Ionisation energy and electron affinity for sheets that contain tin

The table lists ionisation energy and electron affinity for 6 sheets that contain tin, calculated with LDA in SIESTA 5.4.2. Structural relaxation used a different method, PBEsol.

| crystal | ionisation energy (eV) | electron affinity (eV) |
|---|---|---|
| Pt3SnSe8 | 5.80 | 4.851 |
| PtSnSe2S2 | 5.65 | 4.940 |
| Hf2Sn2Se5S3 | 6.26 | 5.482 |
| ZrPtSn2Se4S4 | 6.09 | 5.539 |
| SnSeS | 6.40 | 5.586 |
| HfSn3Se4S4 | 6.46 | 6.158 |

Crystals with a higher ionisation energy mostly have a larger electron affinity as well. Pt3SnSe8 and PtSnSe2S2 break the pattern. The ionisation energy of Pt3SnSe8 is higher (5.80 eV against 5.65 eV), but its electron affinity is smaller (4.851 eV against 4.940 eV). The 3 entries that contain platinum average 5.110 eV in electron affinity, against 5.742 eV for all other entries.